## Band gaps of crystals of space group C222 that contain oxygen

For 20 crystals of space group C222 that contain oxygen we calculated the band gaps with r2SCAN, using VASP, and the results are collected in the following table. We took the crystal structures as relaxed beforehand with PBE. We list the mean atomic mass for reference. It is worked out from the formula, not from the calculations.

<table>
<tr><th>crystal</th><th>band gap (eV)</th><th>mean atomic mass (u)</th></tr>
<tr><td>TiSi3O8</td><td>3.40</td><td>22</td></tr>
<tr><td>ZrSi2O6</td><td>5.54</td><td>27</td></tr>
<tr><td>NbSi2O6</td><td>0.00</td><td>27</td></tr>
<tr><td>Ti2GeO6</td><td>4.08</td><td>29</td></tr>
<tr><td>Si2SnO6</td><td>3.76</td><td>30</td></tr>
<tr><td>ZrTi3O8</td><td>2.60</td><td>30</td></tr>
<tr><td>ZrTi2NbO8</td><td>0.00</td><td>34</td></tr>
<tr><td>Zr3TiO8</td><td>3.31</td><td>37</td></tr>
<tr><td>HfTi3O8</td><td>2.63</td><td>38</td></tr>
<tr><td>Zr2GeO6</td><td>5.02</td><td>39</td></tr>
<tr><td>HfV2O6</td><td>0.00</td><td>42</td></tr>
<tr><td>ZrHfMo2O8</td><td>0.00</td><td>49</td></tr>
<tr><td>HfNb2O6</td><td>0.00</td><td>51</td></tr>
<tr><td>ZrHf2TiO8</td><td>3.36</td><td>52</td></tr>
<tr><td>ZrHf2GeO8</td><td>4.36</td><td>54</td></tr>
<tr><td>ZrHf2NbO8</td><td>0.00</td><td>56</td></tr>
<tr><td>Hf2GeO6</td><td>4.78</td><td>58</td></tr>
<tr><td>ZrHf3O8</td><td>4.79</td><td>63</td></tr>
<tr><td>ZrHf2TaO8</td><td>0.00</td><td>63</td></tr>
<tr><td>ZrHfW2O8</td><td>0.00</td><td>64</td></tr>
</table>

The band gap does not follow the mean atomic mass in any obvious direction for this set. Replacing one element by heavier members of its group, Ti2GeO6 4.08 eV, Zr2GeO6 5.02 eV, Hf2GeO6 4.78 eV, does not shift the band gap the same way at every step. Averaged over the 4 crystals that contain niobium, the band gap is 0.00 eV. For the rest it is 2.98 eV. With mean atomic masses of 63 u and 64 u, ZrHf3O8 and ZrHfW2O8 are nearly alike in this respect, yet the band gap of ZrHf3O8 is 4.79 eV and that of ZrHfW2O8 is 0.00 eV.